# Point defects in crystals that contain aluminium, computed outward shift of the neighbours and density of states near the Fermi level

For 8 point defects in crystals that contain aluminium, the outward shift of the neighbours and density of states near the Fermi level were calculated with r2SCAN using VASP. The results are collected in the following table.

| crystal | crystal structure | defect | mean outward shift of neighbours (Å) | DOS within 0.4 eV of the Fermi level (states/eV per atom) |
|---|---|---|---|---|
| TiAlRu2 | P4/mmm | Ru vacancy, cell of 31 atoms | −0.01 | 0.568 |
| Al | P6_3/mmc | Al vacancy (site 2 of 2), cell of 35 atoms | −0.03 | 0.383 |
| HfAl2 | P6_3/mmc | Al-on-Hf antisite, cell of 36 atoms | 0.01 | 0.361 |
| Al4PN3 | P3m1 | P-on-Al antisite (site 4 of 4), cell of 32 atoms | 0.64 | 0.012 |
| ZrAl2 | P6_3/mmc | Zr vacancy, cell of 35 atoms | 0.01 | 0.331 |
| HfAlNi | P-62m | Ni vacancy (6-fold site), cell of 26 atoms | −0.19 | 0.467 |
| HfAl3 | I4/mmm | Al vacancy (site 1 of 3), cell of 31 atoms | −0.01 | 0.256 |
| Al7Cu | C2/m | Cu-on-Al antisite (site 2 of 4), cell of 24 atoms | −0.03 | 0.374 |

The outward shift of the neighbours and the density of states near the Fermi level tend to move in opposite directions: where the outward shift of the neighbours is larger, the density of states near the Fermi level is mostly lower. Comparing the Ru vacancy in TiAlRu2 with the Al vacancy in Al gives a counterexample. The outward shift of the neighbours is larger for the Ru vacancy in TiAlRu2 (−0.01 Å against −0.03 Å), while the density of states near the Fermi level is higher (0.568 states/eV per atom against 0.383 states/eV per atom). The P-on-Al antisite in Al4PN3 shows the largest outward shift of the neighbours, 0.64 Å, whereas the Ni vacancy in HfAlNi shows the smallest, −0.19 Å.